This record gives calculated Young's modulus, elastic constant C12, maximum zone-centre phonon frequency without LO shift and transverse speed of sound for 9 crystals of space group P-62m. The calculations were run in MACE 0.3.16 with MACE-MPA-0.

| crystal | Young's modulus (GPa) | C12 (GPa) | max. phonon at Γ, no LO shift (cm⁻¹) | transverse speed of sound (km/s) |
|---|---|---|---|---|
| Li6PtPb2 | 35.07 | 15.42 | 325.33 | 1.4 |
| Ti3Co3Si2Pb | 119.58 | 92.90 | 397.81 | 2.5 |
| ZrZnSi | 149.56 | 87.11 | 310.72 | 3.1 |
| ScPdSi | 168.30 | 68.13 | 323.05 | 3.3 |
| Ti3Co3Si2Sn | 179.14 | 101.59 | 391.89 | 3.3 |
| Ti3Co3Si2Ge | 200.54 | 119.52 | 408.66 | 3.5 |
| Nb6As5P | 261.36 | 80.96 | 274.45 | 3.7 |
| FeMoB | 318.30 | 138.47 | 503.52 | 3.7 |
| VFeB | 329.18 | 129.10 | 475.78 | 4.3 |

A higher maximum zone-centre phonon frequency without LO shift mostly went together with a higher elastic constant C12. Li6PtPb2 and ZrZnSi went against this trend. Li6PtPb2 had the higher maximum zone-centre phonon frequency without LO shift of the two (325.33 cm⁻¹ against 310.72 cm⁻¹), yet its elastic constant C12 was lower: 15.42 GPa against 87.11 GPa. The highest maximum zone-centre phonon frequency without LO shift in the table belonged to FeMoB, at 503.52 cm⁻¹, and the lowest to Nb6As5P, at 274.45 cm⁻¹. For Ti3Co3Si2Ge 408.66 cm⁻¹, Ti3Co3Si2Sn 391.89 cm⁻¹, Ti3Co3Si2Pb 397.81 cm⁻¹, with one element moving down its group, the maximum zone-centre phonon frequency without LO shift followed no consistent trend. A pair with almost equal maximum zone-centre phonon frequency without LO shift but distinct elastic constant C12 was Li6PtPb2 and ScPdSi: 325.33 cm⁻¹ and 323.05 cm⁻¹, against 15.42 GPa and 68.13 GPa.